Using UPET and PET-MAD-S 1.6, we obtained the maximum zone-centre phonon frequency without LO shift and volume per atom of 15 crystals that contain palladium, listed in the table that follows. We include the mean atomic mass for reference. It is obtained from the formula, not computed.

```
crystal        structure  max. phonon at Γ, no LO shift (cm⁻¹)  mean atomic mass (u)  volume per atom (Å³)
Li2Pd             P6/mmm                                475.90                 40.10                  13.6
Li2InPd            F-43m                                376.69                 58.78                  16.0
ZnAlPd4           Pmn2_1                                301.41                 86.34                  14.3
PdSe2               Pa-3                                227.39                 88.12                  20.5
InCuPd2            P-6m2                                199.89                 97.80                  17.8
InCu3PdBi          P-6m2                                188.34                103.48                  17.0
PdTe2          CdI2 type                                176.50                120.54                  25.3
Hf4CdPd             C2/m                                166.88                155.47                  20.4
HfZn2AuPd4          R-3m                                162.03                116.49                  15.7
In2Au2PdSb         P-4m2                                159.03                141.96                  22.5
YPdBi       half-Heusler                                157.17                134.77                  24.9
CuPdSn8             C222                                149.83                111.96                  24.1
ZrPdPb2           P4/nmm                                146.50                153.01                  22.5
PdTe2               Pa-3                                136.61                120.54                  25.3
La2CdPd2          P4/mbm                                128.45                120.61                  24.7
```

Looking at the maximum zone-centre phonon frequency without LO shift, the largest value belongs to Li2Pd (475.90 cm⁻¹) and the smallest to La2CdPd2 (128.45 cm⁻¹). Crystals with a higher maximum zone-centre phonon frequency without LO shift mostly show a lower mean atomic mass, although not every pair need follow this. The trend does not hold for Hf4CdPd and PdTe2 (Pa-3). Although the maximum zone-centre phonon frequency without LO shift of Hf4CdPd is higher (166.88 cm⁻¹ versus 136.61 cm⁻¹), its mean atomic mass (155.47 u) is higher than that of PdTe2 (Pa-3) (120.54 u).

It should be kept in mind that calculations like these do not show whether each of these crystals can be made, and some have so far existed only on paper.